Surface energy and work function in films that contain germanium, calculated values

Calculated data: surface energy and work function of 9 films that contain germanium. Method: r2SCAN. Program: VASP 6.6.1.

| crystal | crystal structure | film | surface energy (J/m²) | work function (eV) |
|---|---|---|---|---|
| W2MoSi5Ge(010) | Cm | 9.1 Å | 2.27 | 4.287 |
| LaNi2Ge2(100) | I4/mmm | 8.3 Å | 1.33 | 3.963 |
| NiRuGe2(010) | Pmn2_1 | 5.6 Å | 2.44 | 4.659 |
| TiSiGe(110) | F222 | 4.2 Å | 1.70 | 3.874 |
| YGe3(001) | Cmcm | 3.9 Å | 0.86 | 4.407 |
| YPt2Ge2(110) | P4/nmm | 8.4 Å | 1.09 | 4.272 |
| Ta3Si5Ge(001) | C2 | 6.6 Å | 2.48 | 4.241 |
| GeC(001) | rock salt | 10.8 Å | 0.77 | 4.573 |
| ThRu2Ge2(100) | I4/mmm | 6.4 Å | 2.04 | 4.128 |

There is no clear link between surface energy and work function here. The largest work function is that of NiRuGe2(010), at 4.659 eV. The smallest work function is that of TiSiGe(110), at 3.874 eV.